## Calculated formation energies for crystals that contain zirconium

The values of formation energies shown here for 8 crystals that contain zirconium come from PBEsol calculations carried out in GPAW. The column for mean atomic mass is derived from the formula alone and is not a calculated result.

<table>
<tr><th>crystal</th><th>structure</th><th>mean atomic mass (u)</th><th>formation energy (eV/atom)</th></tr>
<tr><td>ZrNb5N6</td><td>C2/m</td><td>53</td><td>−1.328</td></tr>
<tr><td>Zr2N2O</td><td>Pm</td><td>45</td><td>−2.195</td></tr>
<tr><td>ZrTiNi4Si4</td><td>Cmmm</td><td>49</td><td>−0.787</td></tr>
<tr><td>Zr2Ta2Si3Ge</td><td>Pm</td><td>88</td><td>−0.443</td></tr>
<tr><td>ZrO2</td><td>Pbcn</td><td>41</td><td>−3.502</td></tr>
<tr><td>ZrSi</td><td>Cmcm</td><td>60</td><td>−1.031</td></tr>
<tr><td>Ba2Sr2Zr2SnPbO12</td><td>P-4m2</td><td>58</td><td>−2.698</td></tr>
<tr><td>Zr2V3Fe</td><td>R-3m</td><td>65</td><td>−0.163</td></tr>
</table>

Of all the entries, Zr2V3Fe comes out with the highest formation energy (−0.163 eV/atom) and ZrO2 with the lowest formation energy (−3.502 eV/atom). Broadly speaking, crystals whose mean atomic mass is higher mostly have a higher formation energy too. Comparing Ba2Sr2Zr2SnPbO12 and ZrTiNi4Si4 shows an exception. The mean atomic mass is higher for Ba2Sr2Zr2SnPbO12 (58 u) than for ZrTiNi4Si4 (49 u). The formation energy, however, is lower for Ba2Sr2Zr2SnPbO12 (−2.698 eV/atom) than for ZrTiNi4Si4 (−0.787 eV/atom). The mean formation energy is −2.798 eV/atom for the 3 crystals that contain oxygen and −0.750 eV/atom for all the others.